We calculated the formation energy and mean nearest-neighbour distance of 13 crystals that contain zirconium with PW91 in Quantum ESPRESSO. The table reports the results. The mean atomic mass is not a result of the calculations. It follows directly from the formula.

| crystal | formation energy (eV/atom) | mean nearest-neighbour distance (Å) | mean atomic mass (u) |
|---|---|---|---|
| ZrTaC2 (P-6m2) | −0.6897 | 2.270 | 74.05 |
| ZrHfC2 (P-6m2) | −0.8019 | 2.334 | 73.43 |
| ZrNb2N3 (P-3m1) | −1.2896 | 2.230 | 53.18 |
| Zr2HfCN2 (P-3m1) | −1.5571 | 2.277 | 66.83 |
| ZrWC2 (P-6m2) | −0.4530 | 2.227 | 74.77 |
| ZrBe5 (R32) | 0.3373 | 2.322 | 22.71 |
| ZrHfNbN3 (P3m1) | −1.5370 | 2.243 | 67.44 |
| Zr4CN3 (Pm-3m) | −1.6228 | 2.312 | 52.37 |
| ZrHfN2 (P4/mmm) | −1.7879 | 2.283 | 74.43 |
| ZrTaC2 (P4/mmm) | −0.8155 | 2.283 | 74.05 |
| ZrHfCN (P4/mmm) | −1.4336 | 2.310 | 73.93 |
| ZrSiC2 (P4/mmm) | 0.2253 | 2.243 | 35.83 |
| ZrVC2 (P4/mmm) | −0.5187 | 2.209 | 41.55 |

Sorting the crystals by formation energy leaves their mean nearest-neighbour distances without a recognizable pattern.